For 17 crystals of space group P4/mmm that contain oxygen, band gaps were calculated with HSE06@PBE, using GPAW. The results are collected below. Before these calculations, the structures were relaxed with LDA. Mean atomic mass follows from the formula alone and is not a result of the calculations.

| crystal | mean atomic mass (u) | band gap (eV) |
|---|---|---|
| Mg3ZnO4 | 25.29 | 4.8 |
| MgZnO2 | 30.42 | 3.7 |
| Mg2ZrSnO6 | 35.45 | 2.5 |
| Ca2ZrSnO6 | 38.61 | 5.4 |
| SrCaZr2O6 | 40.61 | 5.3 |
| ZrGe2SnO6 | 45.12 | 3.0 |
| BaCaZr2O6 | 45.59 | 5.2 |
| Sr2ZrSnO6 | 48.12 | 5.7 |
| NaTaSO2 | 53.60 | 2.6 |
| Sr2ZrPbO6 | 56.97 | 3.5 |
| NbAlPb2O6 | 63.03 | 2.3 |
| Ba2ZrHfO6 | 64.04 | 5.2 |
| BaSrHf2O6 | 67.79 | 5.5 |
| NbInPb2O6 | 71.81 | 2.7 |
| TaAlPb2O6 | 71.83 | 2.8 |
| ZrSnPb2O6 | 72.03 | 3.6 |
| TaInPb2O6 | 80.62 | 3.0 |

The table shows no clear relation between band gap and mean atomic mass. Sr2ZrSnO6 and NbAlPb2O6 mark the two ends of the range in band gap, with 5.7 eV and 2.3 eV. Ca2ZrSnO6 and BaSrHf2O6 nearly match in band gap (5.4 eV and 5.5 eV), whereas their mean atomic masses stand clearly apart at 38.61 u and 67.79 u.